Point defects in crystals that contain sulfur: gap between filled and empty levels, maximum atomic spin moment, distance to the site's neighbours and change in volume per atom

The table lists the gap between filled and empty levels, maximum atomic spin moment, distance to the site's neighbours and change in volume per atom of 10 point defects in crystals that contain sulfur, calculated with HSE06 in the unnamed code.

| crystal | crystal structure | defect | gap between filled and empty levels (eV) | max. spin moment of an atom (μB) | mean distance to neighbours (Å) | change in volume (%) |
|---|---|---|---|---|---|---|
| Cu2AgPS4 | Pmn2_1 | Pb-doped, cell of 32 atoms | 0.820 | 0.2 | 2.758 | 5.17 |
| MgCu2SiS4 | Pmn2_1 | Sb-doped, cell of 32 atoms | 0.742 | 0.2 | 2.489 | 3.26 |
| BaLaAlS4 | P2_1/m | Sn-doped, cell of 28 atoms | 0.682 | 0.2 | 2.481 | 2.70 |
| GeS2 | I-42d | Br-doped, cell of 48 atoms | 0.928 | 0.1 | 2.497 | 2.29 |
| In2S3 | R-3c | Sb-doped, cell of 40 atoms | 0.661 | 0.3 | 2.841 | 2.04 |
| Cu2ZnSnS4 | I-42m | Ru-doped, cell of 32 atoms | 0.790 | 2.0 | 2.396 | 0.87 |
| ZnS | zinc blende | 6.25% Rh | 2.144 | 1.9 | 2.393 | 0.41 |
| BaAl2Se2S2 | Cccm | 6.25% As | 1.404 | 0.4 | 2.460 | 0.12 |
| Mg2AlAgS4 | I-42m | Fe-doped, cell of 64 atoms | 3.283 | 3.6 | 2.389 | −0.30 |
| SnS | Pnma | Ir-doped, cell of 32 atoms | 0.926 | 0.5 | 2.384 | −0.96 |

The change in volume per atom tends to be larger where the distance to the site's neighbours is larger. This does not hold for Sb-doped In2S3 and Sb-doped MgCu2SiS4. The distance to the site's neighbours of Sb-doped In2S3, 2.841 Å, exceeds the 2.489 Å of Sb-doped MgCu2SiS4, but the change in volume per atom of Sb-doped In2S3 is smaller: 2.04 % against 3.26 %.

The largest change in volume per atom belongs to Pb-doped Cu2AgPS4, at 5.17 %. The smallest belongs to Ir-doped SnS, at −0.96 %. Of the crystals, 3 contain copper. Their mean change in volume per atom is 3.10 %, against 0.90 % for the others.